For 7 crystals of space group P-1, I calculated the Poisson's ratio, Young's modulus, minimum optical phonon frequency and bulk modulus with PET-OMat-S+D3(BJ) in UPET, and the results are in the table below.

| crystal | Poisson's ratio | Young's modulus (GPa) | min. optical phonon at Γ (cm⁻¹) | bulk modulus (GPa) |
|---|---|---|---|---|
| MnS2 | 0.2306 | 82.4 | 161.84 | 50.96 |
| Sn3Se2S4 | 0.2669 | 52.4 | 66.83 | 37.44 |
| NbSeSBr2 | 0.2518 | 40.9 | 69.51 | 27.44 |
| As2Se3S11 | 0.2705 | 30.6 | 29.43 | 22.23 |
| Cd3Br4Cl2 | 0.2961 | 23.2 | 40.17 | 18.96 |
| H2C9S2Br2N2 | 0.2430 | 23.1 | 38.92 | 14.96 |
| C8NCl4 | 0.2642 | 16.8 | 36.15 | 11.88 |

MnS2 has the highest minimum optical phonon frequency in the table, at 161.84 cm⁻¹, and As2Se3S11 the lowest, at 29.43 cm⁻¹. Broadly speaking, a crystal with a higher minimum optical phonon frequency also has a higher Young's modulus, but the pattern is not strict. Compare H2C9S2Br2N2 with As2Se3S11. The minimum optical phonon frequency of H2C9S2Br2N2 is higher (38.92 cm⁻¹ against 29.43 cm⁻¹), and still its Young's modulus of 23.1 GPa is lower than that of As2Se3S11, which is 30.6 GPa.